Listed in the table are the band gap and mean nearest-neighbour distance of 10 single layers, computed with PBE using the VASP 6.6.1 code.

```
crystal        band gap (eV)  mean nearest-neighbour distance (Å)
Ga2GeTe4                0.00                                 2.80
SnPbSe2                 1.05                                 2.78
ZrHfNbSe6               0.00                                 2.65
Sb2As2P3I3              0.35                                 2.63
ReWSe4                  0.00                                 2.53
TiCl2                   0.00                                 2.48
Ge2SeS3                 0.24                                 2.45
NbIrS4                  0.16                                 2.42
Si2Pb2TeSe3S4           0.55                                 2.39
NbSeO                   0.00                                 2.27
```

Compare Ga2GeTe4 and SnPbSe2. Their mean nearest-neighbour distance is very similar, 2.80 Å against 2.78 Å, while the band gap is 0.00 eV for Ga2GeTe4 and 1.05 eV for SnPbSe2. If you compare the band gap with the mean nearest-neighbour distance crystal by crystal, no clear trend appears.